The table lists 10 point defects in crystals that contain cobalt with their maximum shift of a host atom, outward shift of the neighbours and defect formation energy. I calculated all values with SevenNet-l3i5 in SevenNet.

```
crystal    crystal structure                                                             defect  max. shift of a host atom (Å)  mean outward shift of neighbours (Å)  defect formation energy (eV)
CoNiPdSi6               P3m1                                Pd-on-Ni antisite, cell of 36 atoms                          0.282                                  0.13                          0.67
TiCoSi                 P-62m        Co-on-Si antisite (next to 6 Co and 3 Ti), cell of 27 atoms                          0.188                                  0.01                          1.88
Co2SiGe                 P2_1  Co-on-Si antisite (next to 7 Co, 5 Ge and 1 Si), cell of 32 atoms                          0.231                                 -0.01                          1.26
CoAs2                 P2_1/c                                As-on-Co antisite, cell of 36 atoms                          0.312                                  0.23                          2.31
TiAlCo2               P4/mmm                                Al-on-Ti antisite, cell of 32 atoms                          0.038                                 -0.01                         -0.62
CoNiSi4                 R-3m                 Co-on-Si antisite (10-fold site), cell of 24 atoms                          0.184                                 -0.05                          0.45
FeCo3             Cu3Au type                                Fe-on-Co antisite, cell of 32 atoms                          0.050                                  0.03                         -0.17
TiCoNiSi6               P3m1                                Ni-on-Co antisite, cell of 36 atoms                          0.041                                  0.02                          0.32
TiCo2            cubic Laves                                       Ti vacancy, cell of 23 atoms                          0.217                                 -0.03                          1.48
CoS2                    Pa-3                                 Co-on-S antisite, cell of 24 atoms                          0.115                                  0.07                          1.04
```

The maximum shift of a host atom is largest for the As-on-Co antisite in CoAs2 and smallest for the Al-on-Ti antisite in TiAlCo2, at 0.312 Å and 0.038 Å respectively. As a rule, the maximum shift of a host atom is larger where the defect formation energy is higher, with some exceptions. I note an exception in the Co-on-Si antisite in TiCoSi and the Pd-on-Ni antisite in CoNiPdSi6. The defect formation energy is 1.88 eV for the Co-on-Si antisite in TiCoSi and 0.67 eV for the Pd-on-Ni antisite in CoNiPdSi6, and the maximum shift of a host atom is 0.188 Å and 0.282 Å, so the maximum shift of a host atom of the Co-on-Si antisite in TiCoSi is smaller.